Below are densities of states near the Fermi level for 12 crystals that contain nickel. These are calculated values, obtained with optB88-vdW in SIESTA. The crystal structures were relaxed beforehand with r2SCAN. Unlike the other columns, the mean atomic mass follows directly from the formula.

| crystal | mean atomic mass (u) | DOS within 0.2 eV of the Fermi level (states/eV per atom) |
|---|---|---|
| Al3NiRh2 (P-3m1) | 57.6 | 0.60 |
| NiPdGe2 (Pmc2_1) | 77.6 | 0.31 |
| Co2NiSe4 (C2/m) | 70.3 | 0.67 |
| InNiPdSb (Pmn2_1) | 100.4 | 0.36 |
| Ni2Pd4Ge3 (Amm2) | 84.6 | 0.33 |
| InNi3 (P6_3/mmc) | 72.7 | 1.13 |
| CaNi2Ge2 (I4/mmm) | 60.5 | 0.62 |
| Ti3NiRh2 (P-3m1) | 68.0 | 1.25 |
| AlNi (R-3m) | 42.8 | 0.39 |
| AlNi (CsCl type) | 42.8 | 0.40 |
| ZrNi2PtSi4 (Pm) | 64.5 | 0.40 |
| NaNiO2 (C2/m) | 28.4 | 0.17 |

- The density of states near the Fermi level ranges from 0.17 states/eV per atom for NaNiO2 to 1.25 states/eV per atom for Ti3NiRh2.
- For these crystals, the mean atomic mass and the density of states near the Fermi level appear unrelated.
- The mean density of states near the Fermi level is 0.33 states/eV per atom for crystals that contain palladium, of which there are 3. For the rest it is 0.63 states/eV per atom.